# Formation energy and volume per atom across a set of crystals of four elements

Using PBEsol in the unnamed plane-wave code, formation energy and volume per atom were calculated for 14 crystals of four elements, and the table gives the results. The mean atomic mass is not a result of the calculations but follows directly from the formula.

```
crystal      structure  mean atomic mass (u)  formation energy (eV/atom)  volume per atom (Å³)
Li2VGaO4          C2/m                  24.8                       -2.14                 8.832
Y3Si5N9O          Pbcm                  30.5                       -1.66                11.835
Ti6GaSiB           P-6                  44.0                       -0.59                14.594
La3LuAl4O12      Im-3m                  44.6                       -3.34                10.486
ZrNb2V2N5         Imm2                  44.9                       -1.27                10.037
Sr2CaHf3O9      P4/mmm                  59.7                       -3.34                13.733
Al3CoCuPt         P4mm                  66.4                       -0.59                12.831
PdRu5Si5Ge        P4mm                  68.7                       -0.44                13.366
La4MnFe3Si4      I-42m                  74.2                       -0.59                19.311
Sr6GeSnO2       P4/mmm                  74.9                       -1.52                25.686
Si4Ge5Pb2C        P3m1                  75.2                        0.41                20.694
Ta5V2SiC6          R3m                  79.1                       -0.59                11.214
ZnCdTeSe            Cm                  96.1                       -0.46                27.928
Hg2Ge2Sb3P          C2                 117.8                        0.09                28.508
```

The volume per atom is largest for Hg2Ge2Sb3P (28.508 Å³) and smallest for Li2VGaO4 (8.832 Å³). In most cases, the volume per atom is larger where the mean atomic mass is higher. Against the trend, the volume per atom of Ta5V2SiC6 (11.214 Å³) is smaller than that of Ti6GaSiB (14.594 Å³), even though the mean atomic mass of Ta5V2SiC6 is higher, 79.1 u against 44.0 u. The 3 crystals that contain vanadium have a mean volume per atom of 10.028 Å³, the others one of 18.088 Å³.